We calculated minimum direct gaps for 9 crystals with the rock-salt structure with PBE0@PBE, running GPAW 26.7.0. The values follow. Relaxation of the structures was done earlier, with PBEsol. Unlike the other columns, mean atomic mass is taken from the formula, not calculated.

```json
[
  {"crystal": "KCl", "minimum direct gap (eV)": 7.4, "mean atomic mass (u)": 37},
  {"crystal": "SrO", "minimum direct gap (eV)": 5.8, "mean atomic mass (u)": 52},
  {"crystal": "LiI", "minimum direct gap (eV)": 6.2, "mean atomic mass (u)": 67},
  {"crystal": "CaTe", "minimum direct gap (eV)": 4.3, "mean atomic mass (u)": 84},
  {"crystal": "CsI", "minimum direct gap (eV)": 5.7, "mean atomic mass (u)": 130},
  {"crystal": "ZnO", "minimum direct gap (eV)": 4.5, "mean atomic mass (u)": 41},
  {"crystal": "PbSe", "minimum direct gap (eV)": 1.2, "mean atomic mass (u)": 143},
  {"crystal": "BaO", "minimum direct gap (eV)": 4.1, "mean atomic mass (u)": 77},
  {"crystal": "NaCl", "minimum direct gap (eV)": 7.3, "mean atomic mass (u)": 29}
]
```

Mean atomic mass and minimum direct gap tend to move in opposite directions in this table. An exception is LiI. Its mean atomic mass, 67 u, is higher than that of ZnO, 41 u, but its minimum direct gap, 6.2 eV, is larger than the 4.5 eV of ZnO. The largest minimum direct gap is that of KCl, at 7.4 eV, and the smallest is that of PbSe, at 1.2 eV.